### Computed maximum atomic spin moments for crystals that contain vanadium

The table covers 12 crystals that contain vanadium. Their maximum atomic spin moments were obtained from calculations with rev-vdW-DF2 in VASP. The structures used here come from an earlier relaxation with PBEsol. No calculation is involved in the mean atomic mass. It is fixed by the formula.

```
crystal      structure  max. spin moment of an atom (μB)  mean atomic mass (u)
NaVNiO4           Cmcm                             1.511                    28
VNiSi     half-Heusler                             0.730                    46
V3O4             Fd-3m                             1.589                    31
VCo3            I4/mmm                             0.906                    57
V2MnCo          P4/mmm                             1.072                    54
LiTiV2O6            Cm                             1.438                    25
NaVCuO4           Cmcm                             0.605                    29
NaTiV2O6            Cm                             1.429                    27
VPtTe4            P2/m                             1.541                   126
V2MnCoO7            C2                             4.041                    30
VMnO4             Cmmm                             2.567                    28
VPb2BiO6        P4/mmm                             0.934                    77
```

Of all entries, the maximum atomic spin moment is largest for V2MnCoO7, at 4.041 μB, and smallest for NaVCuO4, at 0.605 μB. Sorting by maximum atomic spin moment leaves the mean atomic mass without a recognizable pattern.

NaVNiO4 and VPtTe4 have nearly the same maximum atomic spin moment (1.511 μB and 1.541 μB) but clearly different mean atomic masses (28 u and 126 u). Of the entries, 3 contain manganese. Their mean maximum atomic spin moment is 2.560 μB, compared with 1.187 μB for the remainder.